### Density, minimum optical phonon frequency and band gap across crystals that contain strontium

I ran PBE calculations in VASP for 18 crystals that contain strontium. The table gives their density, minimum optical phonon frequency and band gap.

| crystal | density (g/cm³) | min. optical phonon at Γ (cm⁻¹) | band gap (eV) |
|---|---|---|---|
| Sr2MgWO6 (I4/m) | 6.2 | −29 | 2.984 |
| SrLi2Si2 (I4/mmm) | 2.5 | 126 | 0.000 |
| Sr2SiCO6 (R32) | 3.3 | 72 | 3.329 |
| Ba2SrZr3O9 (P4/mmm) | 5.8 | −34 | 3.167 |
| Sr2NCl (R-3m) | 4.0 | 102 | 1.940 |
| BaSrO2 (R-3m) | 5.4 | 75 | 2.589 |
| SrMgH4 (Cmc2_1) | 2.6 | 81 | 2.722 |
| SrClF (P4/nmm) | 3.8 | 99 | 5.944 |
| SrGeN2 (P4/nmm) | 5.4 | 107 | 0.000 |
| Sr2BrN (R-3m) | 4.5 | 73 | 1.828 |
| SrIn2Si2 (I4/mmm) | 4.9 | 65 | 0.000 |
| SrHfO3 (I4/mcm) | 7.5 | −77 | 4.066 |
| SrAl2SnO6 (R32) | 5.5 | −214 | 0.660 |
| SrHfSb2Se2 (P4mm) | 7.0 | −32 | 0.000 |
| SrTiO3 (Imma) | 5.0 | −133 | 1.877 |
| BaSrHf2O6 (Imm2) | 7.8 | 30 | 3.845 |
| SrReH9 (P6_3/mmc) | 4.6 | 51 | 3.688 |
| BaSrAl8 (Cmmm) | 3.2 | 64 | 0.000 |

The highest minimum optical phonon frequency belongs to SrLi2Si2, with 126 cm⁻¹. The lowest belongs to SrAl2SnO6, with −214 cm⁻¹. Crystals with a higher minimum optical phonon frequency mostly have a lower density. It is a tendency, not a strict rule. SrGeN2 is one case that doesn't fit. Its minimum optical phonon frequency of 107 cm⁻¹ is higher than the 64 cm⁻¹ of BaSrAl8. Its density of 5.4 g/cm³ is higher than the 3.2 g/cm³ of BaSrAl8. BaSrHf2O6 and SrAl2SnO6 form a further exception. BaSrHf2O6 has 30 cm⁻¹ for its minimum optical phonon frequency and SrAl2SnO6 has −214 cm⁻¹, so the minimum optical phonon frequency of BaSrHf2O6 is higher. Even so, BaSrHf2O6 has a density of 7.8 g/cm³, which is higher than the 5.5 g/cm³ of SrAl2SnO6. Averaged over the 8 crystals that contain oxygen, the minimum optical phonon frequency is −39 cm⁻¹. For the rest it is 74 cm⁻¹.

Keep in mind that PBE usually overestimates volumes slightly. That makes the densities slightly too low. In the phonon table, a negative frequency stands for an imaginary one. An imaginary frequency means that the structure is not stable in this form.